# Crystals of space group Imm2 that contain phosphorus: effective electron mass and lattice parameter a

Here we give the effective electron mass and lattice parameter a of 13 crystals of space group Imm2 that contain phosphorus. The values come from PBEsol calculations in the unnamed code. The mean atomic mass comes from the formula alone, not from the calculations.

| crystal | electron mass (mₑ) | a (Å) | mean atomic mass (u) |
|---|---|---|---|
| Ga2BP3 | 0.33 | 3.5887 | 40.53 |
| Al2Ga2InP5 | 0.34 | 3.9125 | 46.31 |
| Al5SbAs2P2 | 0.35 | 4.0233 | 46.85 |
| Ga5AsP3N | 0.07 | 3.7601 | 53.05 |
| Al2In3P5 | 0.12 | 4.0370 | 55.33 |
| AlGa2SbP2 | 0.16 | 4.0107 | 58.36 |
| Ga5As2P3 | 0.08 | 3.9100 | 59.14 |
| Al3In2As3P2 | 0.33 | 4.0559 | 59.73 |
| Ga2In3P5 | 0.07 | 4.0229 | 63.88 |
| Al3In2As4P | 0.08 | 4.0902 | 64.12 |
| Ga5As4P | 0.04 | 3.9737 | 67.93 |
| Ga5SbAs2P2 | 0.05 | 4.0037 | 68.22 |
| In5AsP4 | 0.03 | 4.1880 | 77.29 |

Of all crystals here, Al5SbAs2P2 has the largest effective electron mass. Its value is 0.35 mₑ. The smallest effective electron mass belongs to In5AsP4, with 0.03 mₑ. The table shows a trend. When the effective electron mass is larger, the mean atomic mass is mostly lower. Ga5AsP3N and Al3In2As3P2 are a counterexample. With 0.33 mₑ against 0.07 mₑ, Al3In2As3P2 has the larger effective electron mass. But its mean atomic mass is higher: 59.73 u, against 53.05 u for Ga5AsP3N.